# Calculated electronic permittivity, minimum optical phonon frequency, maximum zone-centre phonon frequency without LO shift and minimum direct gap of crystals of three elements

The table below gives the electronic permittivity, minimum optical phonon frequency, maximum zone-centre phonon frequency without LO shift and minimum direct gap of 8 crystals of three elements. All values were calculated with r2SCAN in the unnamed code.

```
crystal   structure  electronic relative permittivity  min. optical phonon at Γ (cm⁻¹)  max. phonon at Γ, no LO shift (cm⁻¹)  minimum direct gap (eV)
BaTiO3         Amm2                               5.3                            -73.8                                   545                      3.1
Lu3NbO7        Cmcm                               4.7                            -91.4                                   926                      3.2
La3NbO7        Cmcm                               4.7                            -51.3                                   809                      3.5
Rb2PtCl6      Fm-3m                               3.1                             50.5                                   338                      2.1
RbReO4       I4_1/a                               2.6                             45.0                                  1000                      4.7
Li2PbF6        P321                               2.4                             45.7                                   539                      4.1
Li2HfF6       P-31m                               2.2                            157.3                                   591                      8.4
Li2SnF6        P321                               2.1                             63.6                                   594                      6.5
```

Of the crystals in the table, BaTiO3 has the highest electronic permittivity (5.3) and Li2SnF6 the lowest (2.1). There is a tendency for the minimum optical phonon frequency to be lower when the electronic permittivity is higher. One exception is BaTiO3. Its electronic permittivity is higher than that of Lu3NbO7 (5.3 against 4.7), and still its minimum optical phonon frequency, at -73.8 cm⁻¹, is higher than that of Lu3NbO7, at -91.4 cm⁻¹.

Negative entries in the table of phonon frequencies are imaginary frequencies written with a minus sign. Where such an entry appears, the structure is not stable in the form given.